## Results on elastic constant C33, elastic constant C13 and elastic constant C12 for crystals of space group P4_2/mmc

For 8 crystals of space group P4_2/mmc, elastic constant C33, elastic constant C13 and elastic constant C12 were calculated with the unnamed plane-wave code at the r2SCAN level, and the results are collected below.

| crystal | C33 (GPa) | C13 (GPa) | C12 (GPa) |
|---|---|---|---|
| ReW3 | 611.34 | 189.57 | 192.2 |
| TaW3 | 504.71 | 159.45 | 157.2 |
| NiO | 495.25 | 166.37 | 94.6 |
| CuO | 388.14 | 139.23 | 88.1 |
| PtSe | 271.23 | 106.62 | 48.6 |
| PdSe | 194.46 | 89.70 | 44.2 |
| NiSe | 191.93 | 85.53 | 22.3 |
| SnSe | 135.06 | 29.51 | 17.9 |

For elastic constant C12, the range runs from 17.9 GPa for SnSe up to 192.2 GPa for ReW3. Ranking the crystals by elastic constant C12 gives the same sequence as ranking them by elastic constant C33.